# Results for films with (10-10) faces: electron affinity, ionisation energy and minimum direct gap

In VASP, we ran rSCAN calculations on 8 films with (10-10) faces. The table holds the resulting electron affinity, ionisation energy and minimum direct gap. The crystal structures were relaxed beforehand with PBEsol, a different method from the one used for these calculations.

```
crystal,crystal structure,film,electron affinity (eV),ionisation energy (eV),minimum direct gap (eV)
Sc2Al3GaN6(10-10),–,"9 Å, Sc at the surface",1.63,4.0,2.42
GaAs(10-10),wurtzite,13.8 Å,3.99,5.2,1.17
Al3GaIn2N6(10-10),–,"9 Å, In at the surface",3.83,5.3,1.50
AgCl(10-10),wurtzite,3.6 Å,3.55,5.8,2.22
AlN(10-10),wurtzite,8.1 Å,2.95,5.9,3.07
CdSe(10-10),wurtzite,14.9 Å,4.54,6.0,1.45
Al5GaN6(10-10),–,"9 Å, Al at the surface",2.84,6.1,3.30
YF3(10-10),P-3m1,17.0 Å,1.53,9.5,8.02
```

The electron affinity ranges from 1.53 eV for YF3(10-10) to 4.54 eV for CdSe(10-10). Crystals with a larger minimum direct gap tend to have a smaller electron affinity. One exception is AlN(10-10), whose minimum direct gap of 3.07 eV is larger than the 2.42 eV of Sc2Al3GaN6(10-10), whilst its electron affinity, 2.95 eV, is larger than 1.63 eV.